The following table presents the transverse speed of sound, bulk modulus, Poisson's ratio and Young's modulus of 18 crystals of space group Pm, as calculated with PBEsol using the unnamed plane-wave code.

```json
[
  {"crystal": "Ba4ClF7", "transverse speed of sound (km/s)": 1.4, "bulk modulus (GPa)": 29.2, "Poisson's ratio": 0.3529, "Young's modulus (GPa)": 26},
  {"crystal": "MgZnCd2Te4", "transverse speed of sound (km/s)": 1.7, "bulk modulus (GPa)": 41.4, "Poisson's ratio": 0.3417, "Young's modulus (GPa)": 39},
  {"crystal": "Mg2ZnCdTe4", "transverse speed of sound (km/s)": 1.7, "bulk modulus (GPa)": 40.0, "Poisson's ratio": 0.3463, "Young's modulus (GPa)": 37},
  {"crystal": "Y2Au2SO3", "transverse speed of sound (km/s)": 1.7, "bulk modulus (GPa)": 62.2, "Poisson's ratio": 0.3361, "Young's modulus (GPa)": 61},
  {"crystal": "CuAg2Sn", "transverse speed of sound (km/s)": 1.7, "bulk modulus (GPa)": 107.5, "Poisson's ratio": 0.3754, "Young's modulus (GPa)": 80},
  {"crystal": "LaLu2YO6", "transverse speed of sound (km/s)": 2.3, "bulk modulus (GPa)": 143.8, "Poisson's ratio": 0.3594, "Young's modulus (GPa)": 121},
  {"crystal": "La3YO6", "transverse speed of sound (km/s)": 2.4, "bulk modulus (GPa)": 124.3, "Poisson's ratio": 0.3607, "Young's modulus (GPa)": 104},
  {"crystal": "Zr2TiPtSi4", "transverse speed of sound (km/s)": 2.6, "bulk modulus (GPa)": 153.0, "Poisson's ratio": 0.3612, "Young's modulus (GPa)": 127},
  {"crystal": "Zr2TiNiSi4", "transverse speed of sound (km/s)": 2.6, "bulk modulus (GPa)": 143.7, "Poisson's ratio": 0.3803, "Young's modulus (GPa)": 103},
  {"crystal": "Zr2TiPdSi4", "transverse speed of sound (km/s)": 2.7, "bulk modulus (GPa)": 148.8, "Poisson's ratio": 0.3659, "Young's modulus (GPa)": 120},
  {"crystal": "AlGa5As3P3", "transverse speed of sound (km/s)": 3.2, "bulk modulus (GPa)": 77.3, "Poisson's ratio": 0.2478, "Young's modulus (GPa)": 117},
  {"crystal": "TaNbMo2As8", "transverse speed of sound (km/s)": 3.3, "bulk modulus (GPa)": 148.3, "Poisson's ratio": 0.2429, "Young's modulus (GPa)": 229},
  {"crystal": "Ga7BP8", "transverse speed of sound (km/s)": 3.8, "bulk modulus (GPa)": 91.5, "Poisson's ratio": 0.2373, "Young's modulus (GPa)": 144},
  {"crystal": "Ta2NbCN2", "transverse speed of sound (km/s)": 3.8, "bulk modulus (GPa)": 303.2, "Poisson's ratio": 0.2620, "Young's modulus (GPa)": 433},
  {"crystal": "Si2SnN4", "transverse speed of sound (km/s)": 4.0, "bulk modulus (GPa)": 145.5, "Poisson's ratio": 0.2855, "Young's modulus (GPa)": 187},
  {"crystal": "Ga7BN8", "transverse speed of sound (km/s)": 4.5, "bulk modulus (GPa)": 203.6, "Poisson's ratio": 0.2537, "Young's modulus (GPa)": 301},
  {"crystal": "Si7Ge", "transverse speed of sound (km/s)": 4.6, "bulk modulus (GPa)": 90.7, "Poisson's ratio": 0.2310, "Young's modulus (GPa)": 146},
  {"crystal": "Al5B3N8", "transverse speed of sound (km/s)": 6.3, "bulk modulus (GPa)": 239.5, "Poisson's ratio": 0.2652, "Young's modulus (GPa)": 337}
]
```

A higher bulk modulus is, for the most part, accompanied by a higher Young's modulus. A counterexample is provided by Zr2TiNiSi4 and Si7Ge. With a bulk modulus of 143.7 GPa, Zr2TiNiSi4 exceeds the 90.7 GPa of Si7Ge in this respect, yet its Young's modulus is lower: 103 GPa, as opposed to 146 GPa for Si7Ge. For the crystals Zr2TiNiSi4 143.7 GPa, Zr2TiPdSi4 148.8 GPa, Zr2TiPtSi4 153.0 GPa, related by substitution of one element down a group of the periodic table, each step brings an increase in the bulk modulus.